Computed formation energy, density and mean nearest-neighbour distance of crystals that contain titanium

Below are formation energy, density and mean nearest-neighbour distance for 10 crystals that contain titanium. Every value comes from rSCAN calculations done in VASP 6.6.1.

| crystal | structure | formation energy (eV/atom) | density (g/cm³) | mean nearest-neighbour distance (Å) |
|---|---|---|---|---|
| Ba2TiSnO6 | P4mm | −2.9934 | 6.61 | 2.139 |
| TiNF | half-Heusler | −2.1297 | 4.59 | 2.118 |
| Ti2N2O | Cmc2_1 | −2.0551 | 2.83 | 1.850 |
| NaLaTi2S6 | Amm2 | −1.6084 | 3.45 | 2.427 |
| Ti2TaN3 | R32 | −1.5181 | 8.76 | 2.165 |
| TiNbN2 | Pmm2 | −1.4892 | 6.82 | 2.175 |
| TiPtGe | half-Heusler | −0.9577 | 9.96 | 2.576 |
| Ti4PdPt3Sn4 | P-43m | −0.8542 | 9.55 | 2.662 |
| Ti3InC | Pm-3m | −0.6660 | 5.94 | 2.290 |
| TiNiRuW | F-43m | −0.0843 | 11.65 | 2.627 |

Sorting by mean nearest-neighbour distance roughly sorts by formation energy as well, with a larger mean nearest-neighbour distance usually meaning a higher formation energy. Not every pair follows the tendency. The mean nearest-neighbour distance of Ba2TiSnO6 is larger than that of Ti2N2O (2.139 Å versus 1.850 Å), while its formation energy of −2.9934 eV/atom is lower than the −2.0551 eV/atom of Ti2N2O. Also off the trend are NaLaTi2S6 and TiNbN2. The mean nearest-neighbour distance of NaLaTi2S6 is larger (2.427 Å against 2.175 Å), while its formation energy is lower than that of TiNbN2 (−1.6084 eV/atom against −1.4892 eV/atom). Although Ba2TiSnO6 and Ti2TaN3 hardly differ in mean nearest-neighbour distance (2.139 Å versus 2.165 Å), their formation energy values, −2.9934 eV/atom and −1.5181 eV/atom, are clearly different. TiNiRuW has the highest formation energy of the set, −0.0843 eV/atom, while the lowest formation energy is that of Ba2TiSnO6, −2.9934 eV/atom.